## Overview of net spin moments per atom in crystals of space group Pmm2

The table lists the net spin moments per atom of 8 crystals of space group Pmm2, calculated with PBE in GPAW 26.7.0. Before the present calculations, each structure was relaxed with PBEsol. No calculation is needed for the mean atomic mass, which is fixed by the formula.

| crystal | mean atomic mass (u) | net moment per atom (μB) |
|---|---|---|
| Ni2AgAu | 105.6 | 0.18 |
| Mn4Pb4As3P | 108.7 | 0.00 |
| FeCo2Pd | 70.0 | 1.59 |
| TiMnZnPb | 93.8 | 0.67 |
| CoRu | 80.0 | 0.24 |
| CoNiPd2 | 82.6 | 0.80 |
| MnCo2Ni4Pt | 75.3 | 0.99 |
| Co3Cu2AgSn2 | 81.1 | 0.39 |

Crystals with a higher mean atomic mass tend to have a smaller net spin moment per atom, though not without exception. The tendency does not hold for TiMnZnPb and CoRu. Although TiMnZnPb has a higher mean atomic mass (93.8 u against 80.0 u), its net spin moment per atom is larger (0.67 μB against 0.24 μB). The net spin moment per atom ranges from 0.00 μB for Mn4Pb4As3P to 1.59 μB for FeCo2Pd. The 5 crystals that contain cobalt have a mean net spin moment per atom of 0.80 μB, against 0.28 μB for the others.